# Density of states near the Fermi level, outward shift of the neighbours and maximum shift of a host atom across nitrogen vacancies in crystals that contain nitrogen

What the table holds is the density of states near the Fermi level, outward shift of the neighbours and maximum shift of a host atom of 11 nitrogen vacancies in crystals that contain nitrogen, and every value comes from an r2SCAN calculation run in VASP.

\begin{tabular}{lrrrrr}
\hline
crystal & crystal structure & defect & DOS within 0.4 eV of the Fermi level (states/eV per atom) & mean outward shift of neighbours (Å) & max. shift of a host atom (Å) \\
\hline
La3InN & Pm-3m & N vacancy, cell of 39 atoms & 0.59 & 0.12 & 0.12 \\
VMo3N4 & P-3m1 & N vacancy (next to 6 Mo), cell of 31 atoms & 0.42 & -0.01 & 0.06 \\
ZrTi2N3 & I4/mmm & N vacancy (next to 2 Ti and 4 Zr), cell of 29 atoms & 0.41 & 0.03 & 0.06 \\
TiNbCN & P4/mmm & N vacancy, cell of 31 atoms & 0.39 & 0.11 & 0.12 \\
HfNbCN & R3m & N vacancy, cell of 27 atoms & 0.34 & 0.06 & 0.08 \\
Nb3CN2 & P-6m2 & N vacancy, cell of 23 atoms & 0.33 & 0.03 & 0.03 \\
Zr4HfN5 & I4/m & N vacancy (next to 1 Hf and 5 Zr), cell of 29 atoms & 0.33 & 0.04 & 0.06 \\
TiNb7N8 & Pmm2 & N vacancy (site 1 of 4), cell of 31 atoms & 0.28 & 0.01 & 0.04 \\
Hf3CN2 & P-3m1 & N vacancy, cell of 23 atoms & 0.26 & 0.03 & 0.04 \\
Zr2TaC2N & I4/mmm & N vacancy, cell of 29 atoms & 0.26 & 0.09 & 0.13 \\
ScN & rock salt & N vacancy, cell of 31 atoms & 0.10 & 0.07 & 0.07 \\
\hline
\end{tabular}

If we look down the outward shift of the neighbours column, the N vacancy in La3InN has the largest outward shift of the neighbours, 0.12 Å, while the N vacancy in VMo3N4 has the smallest outward shift of the neighbours, −0.01 Å. There's a trend here: go to a larger outward shift of the neighbours and the maximum shift of a host atom tends to be larger too. Take the N vacancy in Nb3CN2 and the N vacancy in VMo3N4, though. The outward shift of the neighbours of the N vacancy in Nb3CN2 is larger, 0.03 Å to −0.01 Å, but its maximum shift of a host atom, at 0.03 Å, is smaller than the 0.06 Å of the N vacancy in VMo3N4.